Crystals that contain niobium: mean nearest-neighbour distance, longitudinal speed of sound, elastic constant C33 and Poisson's ratio

This table gives mean nearest-neighbour distance, longitudinal speed of sound, elastic constant C33 and Poisson's ratio for 15 crystals that contain niobium. Calculations done in the unnamed code at the PBEsol level.

```json
[
  {"crystal": "ScNbB4", "structure": "P6/mmm", "mean nearest-neighbour distance (Å)": 2.007, "longitudinal speed of sound (km/s)": 10.38, "C33 (GPa)": 435.8, "Poisson's ratio": 0.13},
  {"crystal": "TiNbCN", "structure": "P4mm", "mean nearest-neighbour distance (Å)": 2.153, "longitudinal speed of sound (km/s)": 9.14, "C33 (GPa)": 682.9, "Poisson's ratio": 0.24},
  {"crystal": "Nb2V2CN3", "structure": "P3m1", "mean nearest-neighbour distance (Å)": 2.110, "longitudinal speed of sound (km/s)": 9.12, "C33 (GPa)": 819.6, "Poisson's ratio": 0.23},
  {"crystal": "Nb5C2N3", "structure": "P-6m2", "mean nearest-neighbour distance (Å)": 2.220, "longitudinal speed of sound (km/s)": 8.38, "C33 (GPa)": 809.5, "Poisson's ratio": 0.25},
  {"crystal": "Nb2Cr2CN", "structure": "P4mm", "mean nearest-neighbour distance (Å)": 2.040, "longitudinal speed of sound (km/s)": 8.17, "C33 (GPa)": 523.4, "Poisson's ratio": 0.26},
  {"crystal": "KSrNb2O6", "structure": "P4/mmm", "mean nearest-neighbour distance (Å)": 2.163, "longitudinal speed of sound (km/s)": 7.94, "C33 (GPa)": 401.6, "Poisson's ratio": 0.26},
  {"crystal": "Zr2HfNbN4", "structure": "I-4m2", "mean nearest-neighbour distance (Å)": 2.239, "longitudinal speed of sound (km/s)": 7.36, "C33 (GPa)": 634.5, "Poisson's ratio": 0.26},
  {"crystal": "Ta2NbCN2", "structure": "P-6m2", "mean nearest-neighbour distance (Å)": 2.216, "longitudinal speed of sound (km/s)": 7.03, "C33 (GPa)": 839.4, "Poisson's ratio": 0.23},
  {"crystal": "HfNbC2", "structure": "P-3m1", "mean nearest-neighbour distance (Å)": 2.295, "longitudinal speed of sound (km/s)": 6.79, "C33 (GPa)": 651.9, "Poisson's ratio": 0.25},
  {"crystal": "NbAl6W", "structure": "P4/mmm", "mean nearest-neighbour distance (Å)": 2.696, "longitudinal speed of sound (km/s)": 6.66, "C33 (GPa)": 285.8, "Poisson's ratio": 0.24},
  {"crystal": "Nb2RuC", "structure": "P6_3/mmc", "mean nearest-neighbour distance (Å)": 2.310, "longitudinal speed of sound (km/s)": 6.37, "C33 (GPa)": 467.9, "Poisson's ratio": 0.35},
  {"crystal": "TaNb3P4", "structure": "R-3m", "mean nearest-neighbour distance (Å)": 2.505, "longitudinal speed of sound (km/s)": 6.30, "C33 (GPa)": 251.7, "Poisson's ratio": 0.30},
  {"crystal": "TiNbRu2", "structure": "P4/mmm", "mean nearest-neighbour distance (Å)": 2.652, "longitudinal speed of sound (km/s)": 6.16, "C33 (GPa)": 341.0, "Poisson's ratio": 0.34},
  {"crystal": "NbAs", "structure": "I4_1md", "mean nearest-neighbour distance (Å)": 2.603, "longitudinal speed of sound (km/s)": 6.06, "C33 (GPa)": 239.5, "Poisson's ratio": 0.28},
  {"crystal": "TaNbC", "structure": "P-3m1", "mean nearest-neighbour distance (Å)": 2.178, "longitudinal speed of sound (km/s)": 5.94, "C33 (GPa)": 478.8, "Poisson's ratio": 0.30}
]
```

The mean nearest-neighbour distance of NbAl6W is the largest here, 2.696 Å. That of ScNbB4 is the smallest, 2.007 Å. Crystals with a larger mean nearest-neighbour distance mostly have a lower longitudinal speed of sound. Not without exceptions.

NbAl6W is an exception with respect to TaNbC. Its mean nearest-neighbour distance is larger (2.696 Å against 2.178 Å), but its longitudinal speed of sound is higher (6.66 km/s against 5.94 km/s). TiNbCN and TaNbC have nearly the same mean nearest-neighbour distance (2.153 Å and 2.178 Å). Their longitudinal speeds of sound differ clearly: 9.14 km/s and 5.94 km/s.